## Densities for a set of crystals of space group Imm2 that contain tin

This table holds calculated densities for 8 crystals of space group Imm2 that contain tin. The calculations used PET-OMAD-S and were run in UPET. Mean atomic mass comes from the chemical formula, not from the calculations.

```
crystal,density (g/cm³),mean atomic mass (u)
Mg6SiGeSn,3.0,41
Si4SnC5,4.3,29
Si4Ge3SnC2,4.6,47
Si3Ge5Sn2,4.8,68
Zr3Ge4Sn2C,5.4,81
GeSn,5.6,96
TiSnAs2Te2,6.9,95
Ge4Sn2Pb3C,7.1,116
```

Where the density is higher, the mean atomic mass is mostly higher too. Compare Si4SnC5 with Mg6SiGeSn. The density is 4.3 g/cm³ for Si4SnC5 and 3.0 g/cm³ for Mg6SiGeSn. The mean atomic mass is 29 u for Si4SnC5 and 41 u for Mg6SiGeSn, so Si4SnC5 has the lower mean atomic mass despite its higher density. Mg6SiGeSn has the heavier atoms, yet it is less dense than Si4SnC5. Its atoms take up more room: 22.6 Å³ per atom against 11.3 Å³. Density is the mean atomic mass divided by the volume per atom, so the larger volume outweighs the heavier atoms. The density ranges from 3.0 g/cm³ for Mg6SiGeSn to 7.1 g/cm³ for Ge4Sn2Pb3C.